### Calculated lattice parameter a, formation energy and density of crystals with the spinel structure

In SevenNet, with SevenNet-0, the lattice parameter a, formation energy and density were calculated for 11 crystals with the spinel structure, and the table reports the results. Unlike the other columns, the mean atomic mass comes from the formula rather than from the calculations.

```
crystal,a (Å),formation energy (eV/atom),mean atomic mass (u),density (g/cm³)
Ti2CuS4,10.0222,-1.176,41.07,3.8
Cr2NiS4,9.6820,-0.664,41.56,4.3
Cr2CuS4,9.8532,-0.667,42.25,4.1
ZnCr2S4,10.0388,-0.780,42.52,3.9
Co2CuS4,9.4811,-0.429,44.24,4.8
Ga2CdO4,8.7455,-1.668,45.12,6.3
Sc2CdS4,10.8309,-1.582,47.22,3.5
Cr2CdS4,10.3300,-0.727,49.23,4.2
MgIn2S4,10.8816,-0.795,54.60,3.9
In2CdO4,9.3293,-1.489,58.01,6.6
La2CdS4,11.8149,-1.663,74.07,4.2
```

In general, a higher density goes with a smaller lattice parameter a in this table. The tendency does not hold for La2CdS4 and Ti2CuS4. Of the two, La2CdS4 has the higher density (4.2 g/cm³ against 3.8 g/cm³), while its lattice parameter a is larger: 11.8149 Å against 10.0222 Å. The lattice parameter a ranges from 8.7455 Å for Ga2CdO4 to 11.8149 Å for La2CdS4.